For 10 crystals of space group Pa-3, the Young's modulus, Debye temperature and mean nearest-neighbour distance were calculated with PBE. The calculations were done in GPAW. The table shows the results. The calculations did not produce the mean atomic mass. It was worked out from the formula.

| crystal | Young's modulus (GPa) | mean atomic mass (u) | elastic Debye temperature (K) | mean nearest-neighbour distance (Å) |
|---|---|---|---|---|
| RuSe2 | 230.42 | 86 | 432 | 2.494 |
| RuTe2 | 191.07 | 119 | 348 | 2.668 |
| PtAs2 | 203.58 | 115 | 351 | 2.477 |
| PdAs2 | 133.62 | 85 | 326 | 2.483 |
| RuS2 | 296.24 | 55 | 597 | 2.267 |
| ZnS2 | 89.02 | 43 | 373 | 2.240 |
| GaAs | 96.73 | 72 | 316 | 2.462 |
| InAs | 65.07 | 95 | 231 | 2.647 |
| AlAs | 104.64 | 51 | 390 | 2.440 |
| SnO2 | 251.41 | 50 | 542 | 2.106 |

Among these crystals, the Debye temperature is highest for RuS2, with 597 K. It is lowest for InAs, with 231 K. When the Young's modulus is higher, the Debye temperature is usually higher too. The trend does not hold for PdAs2 and ZnS2. PdAs2 has a Young's modulus of 133.62 GPa, while ZnS2 has 89.02 GPa. However, PdAs2 has a Debye temperature of 326 K, which is lower than the 373 K of ZnS2. Likewise, RuTe2 and AlAs go against the tendency. The Young's modulus is higher for RuTe2 (191.07 GPa) than for AlAs (104.64 GPa). The Debye temperature of RuTe2 (348 K) is nevertheless lower than that of AlAs (390 K). The crystals RuS2 597 K, RuSe2 432 K, RuTe2 348 K differ in only one element. This element moves down the group, and the Debye temperature decreases each time.